Crystals of space group P-6m2: maximum zone-centre phonon frequency without LO shift and mean nearest-neighbour distance

For 15 crystals of space group P-6m2, the maximum zone-centre phonon frequency without LO shift and mean nearest-neighbour distance were calculated with LDA in VASP 6.6.1, and the results are collected below.

| crystal | max. phonon at Γ, no LO shift (cm⁻¹) | mean nearest-neighbour distance (Å) |
|---|---|---|
| GaInSeS | 325 | 2.476 |
| AgAu2Sn | 154 | 2.733 |
| Lu2ScGaS6 | 423 | 2.468 |
| Ca2TeS | 261 | 2.900 |
| YHSe | 1140 | 2.414 |
| WMoSe4 | 355 | 2.512 |
| Al6NiRu | 416 | 2.454 |
| HfNbN2 | 669 | 2.197 |
| NaTaSeS | 387 | 2.588 |
| InBAsN | 745 | 1.992 |
| YAlN2 | 668 | 2.137 |
| AlBP2 | 730 | 2.086 |
| Sc2AlGaO6 | 764 | 1.922 |
| NaVSeS | 451 | 2.496 |
| NaNbSeS | 418 | 2.590 |

At 2.900 Å, the mean nearest-neighbour distance of Ca2TeS is the largest in the table. At the other end stands Sc2AlGaO6, whose mean nearest-neighbour distance of 1.922 Å is the smallest. The maximum zone-centre phonon frequency without LO shift and the mean nearest-neighbour distance largely run against each other: a higher maximum zone-centre phonon frequency without LO shift usually comes with a smaller mean nearest-neighbour distance.

Not every pair fits, however. Compared with GaInSeS, NaNbSeS has the higher maximum zone-centre phonon frequency without LO shift, 418 cm⁻¹ against 325 cm⁻¹, and still its mean nearest-neighbour distance of 2.590 Å is larger than the 2.476 Å of GaInSeS. Going down the group in the series NaVSeS 2.496 Å, NaNbSeS 2.590 Å, NaTaSeS 2.588 Å, the mean nearest-neighbour distance does not change in one direction.